### Crystals that contain bismuth: minimum direct gaps

For 7 crystals that contain bismuth, minimum direct gaps were calculated with LDA, using SIESTA 5.4.2. The table gives the results. Geometries were taken from PBE+D3(BJ) relaxations done before these calculations. Mean atomic masses come from the formulas, not from the calculations.

```
crystal            minimum direct gap (eV)  mean atomic mass (u)
Bi3SbTe6 (Pm)                        0.160                 151.4
NbBiC2 (P6_3mc)                      0.936                  81.5
BiSbS3 (R3m)                         0.312                  85.4
BiSb3Te4Se2 (R3m)                    0.169                 124.3
BiSbTe2S (Cm)                        0.245                 123.6
BiSb3Te2Se4 (R3m)                    0.284                 114.5
Bi2O3 (Fdd2)                         1.908                  93.2
```

The table shows a tendency: a higher mean atomic mass goes mostly with a smaller minimum direct gap. Against the trend, Bi2O3 has a higher mean atomic mass than NbBiC2, 93.2 u against 81.5 u, and a minimum direct gap that is larger, 1.908 eV against 0.936 eV.

Of the crystals listed, 4 contain tellurium. For them the minimum direct gap averages 0.214 eV. The remaining crystals average 1.052 eV. Bi2O3 has the largest minimum direct gap in the table, 1.908 eV. Bi3SbTe6 has the smallest, 0.160 eV.